Table of density and lattice parameter a for crystals of space group P6_422

PET-OMAD-S calculations in UPET gave the density and lattice parameter a listed here for 14 crystals of space group P6_422. Unlike the other columns, the mean atomic mass is taken from the formula.

```
crystal	density (g/cm³)	mean atomic mass (u)	a (Å)
SnO2	3.706	50.2	5.98
SiO2	2.400	20.0	5.08
VSi2	4.763	35.7	4.52
NbSi2	5.729	49.7	4.77
MgTe	4.299	76.0	4.41
WSi2	9.970	80.0	4.58
MoSi2	6.369	50.7	4.57
ZnTe	6.362	96.5	4.27
CrSi2	5.163	36.1	4.37
ZnSe	5.942	72.2	3.95
GeO2	3.526	34.9	5.38
TaSi2	9.171	79.0	4.76
CO2	3.023	14.7	4.25
HfO2	4.804	70.2	6.13
```

No clear trend connects density with lattice parameter a in this table. Similar density does not mean similar lattice parameter a: VSi2 and HfO2 have 4.763 g/cm³ and 4.804 g/cm³, but 4.52 Å and 6.13 Å.